The values in the following table are the change in volume per atom and distance to the site's neighbours of 8 point defects in crystals that contain platinum. I obtained them from rVV10 calculations carried out in the unnamed plane-wave code.

| crystal | crystal structure | defect | change in volume (%) | mean distance to neighbours (Å) |
|---|---|---|---|---|
| VPt3S8 | P-3m1 | Fe-doped, cell of 36 atoms | -1.84 | 2.3202 |
| PtSe2 | CdI2 type | Ru-doped, cell of 27 atoms | -1.11 | 2.5278 |
| Pt5Se8S2 | Cm | Cr-doped, cell of 30 atoms | -0.25 | 2.5299 |
| PtS2 | CdI2 type | 8.33% Sb | 0.44 | 2.6627 |
| Pt3SnSe4S4 | P2/m | 25% Cl | 3.34 | 2.7205 |
| TiPt2SnSe8 | P3m1 | Sb-doped, cell of 48 atoms | 0.16 | 2.8043 |
| PtSnSe4 | P-3m1 | Sb-doped, cell of 24 atoms | 0.22 | 2.8372 |
| PtMoTe4 | P-6m2 | Sc-doped, cell of 24 atoms | 1.38 | 2.8877 |

I find the largest change in volume per atom for Pt3SnSe4S4 with 25% Cl and the smallest for Fe-doped VPt3S8, at 3.34 % and -1.84 % respectively. I see a general tendency for the distance to the site's neighbours to be larger in crystals whose change in volume per atom is larger. The distance to the site's neighbours of PtS2 with 8.33% Sb is smaller than that of Sb-doped TiPt2SnSe8 (2.6627 Å against 2.8043 Å), even though PtS2 with 8.33% Sb has the larger change in volume per atom (0.44 % against 0.16 %). Taking only the 3 crystals that contain tin, I get a mean change in volume per atom of 1.24 %. For the rest the mean is -0.28 %.